For 6 films that contain silicon, we report the work function and density of states near the Fermi level as obtained from calculations with AM05, run in VASP. The geometries come from an earlier relaxation with PBEsol and were kept as they were for the present calculations.

\begin{tabular}{lrrrr}
\hline
crystal & crystal structure & film & work function (eV) & DOS within 0.2 eV of the Fermi level (states/eV per atom) \\
\hline
Si2Ge3Pb(010) & Imm2 & 12.2 Å & 4.6 & 0.250 \\
Pt2SiGe(010) & Pmc2\_1 & 18.1 Å & 4.6 & 0.396 \\
TiTaSi4(010) & Amm2 & 7.1 Å & 4.6 & 0.446 \\
ZrSi(100) & Pnma & 13.9 Å & 2.5 & 0.514 \\
CoNiSi4(11-20) & R-3m & 7.5 Å & 5.0 & 0.558 \\
NiPdSiGe(010) & P2\_1/m & 5.2 Å & 4.4 & 0.651 \\
\hline
\end{tabular}

Of all entries, CoNiSi4(11-20) has the largest work function, at 5.0 eV, while ZrSi(100) has the smallest work function, at 2.5 eV. There is no evident connection between the density of states near the Fermi level and the work function of the crystals listed here.